For 7 films that contain tellurium, the electron affinity, ionisation energy and minimum direct gap have been calculated with PW91, using PySCF. The results are collected in the table below. Prior to these calculations, the crystal structures had been relaxed with PBEsol.

| crystal | crystal structure | film | electron affinity (eV) | ionisation energy (eV) | minimum direct gap (eV) |
|---|---|---|---|---|---|
| Cd2TeSe(110) | – | 9 Å, Te at the surface | 3.8 | 5.174 | 1.4 |
| HgTe(110) | zinc blende | 6.9 Å | 4.0 | 4.822 | 0.8 |
| InTe(010) | C2/m | 8.8 Å | 4.1 | 4.579 | 0.7 |
| Sn3Te2Se(10-10) | P-3m1 | 15.1 Å | 4.1 | 4.222 | 0.2 |
| GeSnTeSe(010) | R3m | 6.3 Å | 4.3 | 4.604 | 0.6 |
| CdHgTeS(11-20) | R3m | 8.7 Å | 4.3 | 5.316 | 1.0 |
| In2TeS(100) | Pmn2_1 | 4.2 Å | 4.3 | 5.283 | 1.2 |

The values of minimum direct gap are bounded by those of Cd2TeSe(110) and Sn3Te2Se(10-10), at 1.4 eV and 0.2 eV respectively. Where the minimum direct gap is larger, the ionisation energy is usually higher too. The comparison of Cd2TeSe(110) with CdHgTeS(11-20) runs against this tendency. Although the minimum direct gap of Cd2TeSe(110) is larger, at 1.4 eV compared with 1.0 eV, its ionisation energy of 5.174 eV is lower than the 5.316 eV of CdHgTeS(11-20).